This table holds calculated band gap, net spin moment per atom, density and formation energy for 12 crystals that contain oxygen. The calculations were done in VASP at the PBEsol level. Whether each of these crystals can be made is not something these calculations answer. Some of them exist only on paper.

```
crystal                    band gap (eV)  net moment per atom (μB)  density (g/cm³)  formation energy (eV/atom)
RbKCr2O3 (R-3m)                      0.0                       1.0            2.780                       -1.20
KZr2FeO6 (P4/mmm)                    0.0                       0.5            4.612                       -2.23
ZnCoSO (P3m1)                        0.0                       0.7            4.898                       -0.55
Mn4CuO8 (R-3m)                       0.0                       0.8            4.989                       -1.54
MgMn4Cd3O8 (P3m1)                    0.0                       1.2            5.263                       -1.33
Sr2Mn2O5 (Pbam)                      0.0                       0.9            5.421                       -2.35
LaFe3O6 (P3m1)                       0.0                       1.5            5.465                       -1.42
MnFeO3 (R3c)                         0.0                       1.4            5.569                       -1.45
Mg2TaMoO6 (R3)                       0.6                       0.3            6.383                       -2.50
HfVO4 (I-4m2)                        0.0                       0.2            6.657                       -2.96
PrCrO3 (cubic perovskite)            0.0                       0.0            7.310                       -2.74
Li2Ta3MnO8 (R3m)                     0.0                       0.3            7.761                       -2.36
```

On the whole, a larger net spin moment per atom goes together with a higher formation energy in this table. One exception is MnFeO3. Its net spin moment per atom is larger than that of ZnCoSO (1.4 μB against 0.7 μB), and still its formation energy, at -1.45 eV/atom, is lower than that of ZnCoSO, at -0.55 eV/atom. The highest formation energy in the table belongs to ZnCoSO, at -0.55 eV/atom. The lowest belongs to HfVO4, at -2.96 eV/atom.